The elastic constant C33, volume per atom and elastic constant C13 of crystals of space group R-3m

We have now completed EAM calculations in LAMMPS for 15 crystals of space group R-3m, and the table below gives the resulting elastic constant C33, volume per atom and elastic constant C13 for each of them.

| crystal | C33 (GPa) | volume per atom (Å³) | C13 (GPa) |
|---|---|---|---|
| Ni3Au2 | 199 | 13.716 | 99.53 |
| CoCu | 256 | 11.440 | 74.06 |
| Ni3Pd | 264 | 12.100 | 93.73 |
| Fe2NiPt | 267 | 11.964 | 96.43 |
| Co3Cu | 283 | 11.312 | 90.18 |
| Co3Pd2 | 301 | 12.859 | 123.71 |
| Co2Ni2Cu | 305 | 11.162 | 91.03 |
| Ni5Cu3 | 308 | 11.220 | 84.89 |
| FeCo2Ni4 | 315 | 11.062 | 90.36 |
| FeCoPt2 | 324 | 12.778 | 152.44 |
| PdPt3 | 367 | 14.909 | 218.47 |
| Ta2W4Mo | 426 | 16.369 | 172.61 |
| AgW3 | 436 | 16.605 | 172.34 |
| W2Mo5 | 465 | 15.779 | 212.15 |
| TaW3 | 471 | 16.273 | 185.52 |

As the elastic constant C13 becomes higher, the volume per atom generally becomes larger as well, though a few crystals may depart from this pattern. This tendency does not hold everywhere. PdPt3 has a higher elastic constant C13 than AgW3 (218.47 GPa against 172.34 GPa), yet its volume per atom of 14.909 Å³ is smaller than the 16.605 Å³ of AgW3. The comparison of Co2Ni2Cu with CoCu also runs against the trend, since Co2Ni2Cu reaches a higher elastic constant C13 (91.03 GPa versus 74.06 GPa) but its volume per atom (11.162 Å³) is smaller than that of CoCu (11.440 Å³).